**Formation energy, density and volume per atom of crystals that contain calcium**

For 14 crystals that contain calcium, the formation energy, density and volume per atom given here were computed with SevenNet-l3i5, using SevenNet. Unlike the other columns, the mean atomic mass comes from the formula alone and not from the calculations. It should be kept in mind that calculations like these cannot tell whether all of the crystals are realisable, and some have never been made.

| crystal | structure | mean atomic mass (u) | formation energy (eV/atom) | density (g/cm³) | volume per atom (Å³) |
|---|---|---|---|---|---|
| CaMg2HgTe4 | R3m | 100 | -0.772 | 5.7 | 29.2 |
| Ca4MgGe4Pb3 | P-43m | 91 | -0.379 | 5.3 | 28.5 |
| SrCaCrBiSe6 | F-43m | 86 | -0.650 | 5.0 | 28.5 |
| CaZrS3 | Pnma | 45 | -1.739 | 3.4 | 22.5 |
| CaCuSeO | Pmmm | 50 | -1.028 | 4.4 | 18.7 |
| Sr3CaAl6O13 | R3m | 29 | -3.030 | 3.0 | 16.3 |
| CaCuSO | Pmmm | 38 | -1.190 | 3.9 | 16.3 |
| Ca2PbO4 | I4/mmm | 50 | -1.900 | 5.3 | 15.6 |
| CaPbSb4O12 | P-31m | 51 | -1.670 | 5.9 | 14.6 |
| CaSO4 | Cmcm | 23 | -2.204 | 2.8 | 13.2 |
| Ca2ZrTiO6 | C2/m | 32 | -3.169 | 4.2 | 12.5 |
| CaSO4 | I4_1/a | 23 | -2.141 | 3.2 | 11.8 |
| CaHfAl2O6 | R32 | 37 | -3.062 | 6.1 | 10.0 |
| CaNiH3 | cubic perovskite | 20 | -0.455 | 3.9 | 8.8 |

The highest density in the set belongs to CaHfAl2O6 (6.1 g/cm³), and the lowest belongs to CaSO4 (Cmcm) (2.8 g/cm³). Crystals with a higher density tend to have a higher mean atomic mass as well, though the trend is not strict. Not every pair follows it, however. For CaHfAl2O6 the density is 6.1 g/cm³ and for SrCaCrBiSe6 it is 5.0 g/cm³, so CaHfAl2O6 has the higher density, but its mean atomic mass of 37 u is lower than the 86 u found for SrCaCrBiSe6. Although the atoms of SrCaCrBiSe6 are heavier, it is the less dense of the two because they take up more room, with a volume per atom of 28.5 Å³ against 10.0 Å³ for CaHfAl2O6.